**Computed distance to the site's neighbours, maximum gap near the Fermi level and change in volume per atom for a set of tellurium-doped crystals**

The following table reports calculated distance to the site's neighbours, maximum gap near the Fermi level and change in volume per atom for 9 tellurium-doped crystals, obtained with PBEsol in the unnamed plane-wave code.

| crystal | crystal structure | defect | mean distance to neighbours (Å) | max. gap near the Fermi level (eV) | change in volume (%) |
|---|---|---|---|---|---|
| SnS2 | Fd-3m | Te-doped, cell of 48 atoms | 2.862 | 0.727 | 1.31 |
| Bi2SeO2 | I4/mmm | Te-doped, cell of 25 atoms | 3.559 | 0.299 | 1.91 |
| In2Si2O7 | C2/m | Te-doped, cell of 55 atoms | 2.215 | 2.665 | 1.12 |
| AlInAsP | Pmm2 | Te-doped, cell of 32 atoms | 2.784 | 0.931 | 2.24 |
| MgGeP2 | I-42d | Te-doped, cell of 32 atoms | 2.732 | 0.950 | 2.29 |
| Al2AsP | Pm | Te-doped, cell of 48 atoms | 2.663 | 1.141 | 0.64 |
| ScInS2 | P6_3/mmc | Te-doped, cell of 32 atoms | 2.894 | 0.521 | 2.92 |
| InP | zinc blende | Te-doped, cell of 32 atoms | 2.715 | 0.530 | 1.74 |
| Si3N4 | P31c | Te-doped, cell of 28 atoms | 2.064 | 2.123 | 4.88 |

Values of the distance to the site's neighbours span the interval between 2.064 Å, found for Te-doped Si3N4, and 3.559 Å, found for Te-doped Bi2SeO2. For the majority of entries, a crystal whose maximum gap near the Fermi level is larger than that of another has a smaller distance to the site's neighbours. Comparing Te-doped AlInAsP and Te-doped InP shows a deviation from this behaviour, since Te-doped AlInAsP combines a larger maximum gap near the Fermi level (0.931 eV against 0.530 eV) with a distance to the site's neighbours that is larger (2.784 Å against 2.715 Å).